## Computed band gaps for crystals that contain zinc

For 19 crystals that contain zinc, we calculated the band gaps with PBE+D3(BJ), using GPAW, and the results are collected in the table below. Before these calculations, the structures had been relaxed with PBEsol. Unlike the other columns, the mean atomic mass comes from the formula rather than from the calculations.

```
crystal             band gap (eV)  mean atomic mass (u)
ZnHg2PbTe4 (Aem2)            0.50                 148.0
Zn2HgTe3 (P3m1)              0.36                 119.0
Zn2InAgTe4 (I-42m)           0.65                 108.0
Zn2CdSb2 (P-42m)             0.00                  97.3
ZnTe (zinc blende)           1.37                  96.5
Mg2Zn3CdTe6 (P3m1)           1.13                  93.6
MgZnTe2 (P3m1)               1.36                  86.2
Zn5Cd3 (Pmm2)                0.00                  83.0
MgZnCd2Se4 (Cm)              1.09                  78.8
ZnHgO2 (P3m1)                0.00                  74.5
SrZn2SbP (P3m1)              0.00                  74.2
ZnCd7S8 (P3m1)               1.23                  69.3
Mg2Zn3CdSe6 (P3m1)           1.14                  69.2
Mg2Zn3CdS6 (P3m1)            1.83                  45.8
Mg2Zn3CdO6 (P3m1)            0.42                  37.8
MgZn3O4 (I-42m)              1.37                  35.6
Mg4ZnSnO6 (P2/m)             0.94                  31.4
Zn3N2O8 (P2_1/c)             3.08                  27.1
NaZnO4 (P2/m)                0.00                  25.4
```

No clear connection between the band gap and the mean atomic mass emerges from these values.